Values: lattice parameter b, formation energy and density of 6 crystals of space group Pmma that contain nitrogen, obtained from PET-OMat-S calculations run in UPET.

\begin{tabular}{lrrr}
\hline
crystal & b (Å) & formation energy (eV/atom) & density (g/cm³) \\
\hline
ZrHfTiAlN & 3.2289 & -0.99 & 7.37 \\
TaNbCN & 3.0481 & -0.82 & 11.28 \\
ZrWN2 & 2.9574 & -0.82 & 11.18 \\
WMoN2 & 2.8362 & -0.38 & 12.62 \\
VWN2 & 2.7990 & -0.69 & 11.44 \\
CrWN2 & 2.7793 & -0.38 & 11.84 \\
\hline
\end{tabular}

ZrHfTiAlN has the largest lattice parameter b in the table, 3.2289 Å, and CrWN2 the smallest, 2.7793 Å. The lattice parameter b mostly falls as the formation energy rises: a higher formation energy tends to come with a smaller lattice parameter b. Compare WMoN2 and VWN2: the formation energy is -0.38 eV/atom against -0.69 eV/atom, so higher for WMoN2, but the lattice parameter b of WMoN2, 2.8362 Å, is larger than the 2.7990 Å of VWN2.